# The net spin moment per atom and Fermi velocity of crystals of two elements

The table below lists the net spin moment per atom and Fermi velocity of 19 crystals of two elements, all calculated with r2SCAN in GPAW. The atomic positions and cell shapes were optimized in advance with another method, PBE.

| crystal | structure | net moment per atom (μB) | mean Fermi velocity (×10⁵ m/s) |
|---|---|---|---|
| Ga2Fe | P4/mmm | 0.78 | 6.5 |
| CoAg | WC type | 0.94 | 5.5 |
| ZrCo | CsCl type | 0.50 | 5.4 |
| MnZn | CsCl type | 1.78 | 4.7 |
| MnS | rock salt | 2.44 | 4.6 |
| TiCo | CsCl type | 0.44 | 4.2 |
| HfV | CsCl type | 1.45 | 4.1 |
| VSe | NiAs type | 1.39 | 4.1 |
| MnSe | rock salt | 2.47 | 4.0 |
| FePd | R-3m | 1.67 | 4.0 |
| NiPt | P4/mmm | 0.65 | 4.0 |
| FeGe2 | P4/mmm | 0.57 | 3.8 |
| TiCu | P4/mmm | 0.49 | 3.8 |
| Co3Pd | P-6m2 | 1.45 | 3.5 |
| FeRh | CsCl type | 2.20 | 3.2 |
| Fe3Pd | Cu3Au type | 2.30 | 3.1 |
| AlFe3 | Fm-3m | 1.83 | 3.1 |
| Mn3Al | Fm-3m | 1.48 | 2.4 |
| Ni3Pd | P-6m2 | 0.67 | 2.1 |

The values of Fermi velocity span the interval between Ni3Pd, at 2.1 ×10⁵ m/s, and Ga2Fe, at 6.5 ×10⁵ m/s. Sorting the crystals by net spin moment per atom reveals no consistent pattern in their Fermi velocity. Averaged over the 4 crystals that contain palladium, the Fermi velocity is 3.2 ×10⁵ m/s. For the remaining crystals the mean is 4.2 ×10⁵ m/s.